Calculated with revPBE in GPAW 26.7.0, the maximum atomic spin moment and density of states near the Fermi level of 6 crystals that contain selenium are set out below. The structures used had previously been relaxed with PBE+D3(BJ). Whether every crystal listed here can actually be made is not established by these calculations. Some are known only on paper.

```
crystal	max. spin moment of an atom (μB)	DOS within 0.2 eV of the Fermi level (states/eV per atom)
VSn2Se3S3 (P3m1)	1.3	0.366
VWSe2S2 (P-6m2)	0.7	0.259
VReSe2S2 (P-6m2)	0.6	0.737
VReSeS3 (P3m1)	0.5	0.698
VReSe4 (P-6m2)	0.3	0.853
TiReSe4 (P-6m2)	0.0	0.726
```

The densities of states near the Fermi level and maximum atomic spin moments broadly run in opposite directions: crystals with a higher density of states near the Fermi level mostly show a smaller maximum atomic spin moment. One departure from the tendency involves VSn2Se3S3 and VWSe2S2. Although VSn2Se3S3 has the higher density of states near the Fermi level of the two, at 0.366 states/eV per atom against 0.259 states/eV per atom, its maximum atomic spin moment of 1.3 μB is larger than the 0.7 μB of VWSe2S2. Although their densities of states near the Fermi level are almost equal, at 0.737 states/eV per atom and 0.726 states/eV per atom, VReSe2S2 and TiReSe4 differ clearly in maximum atomic spin moment: 0.6 μB against 0.0 μB. The largest maximum atomic spin moment in the table belongs to VSn2Se3S3, at 1.3 μB, and the smallest to TiReSe4, at 0.0 μB.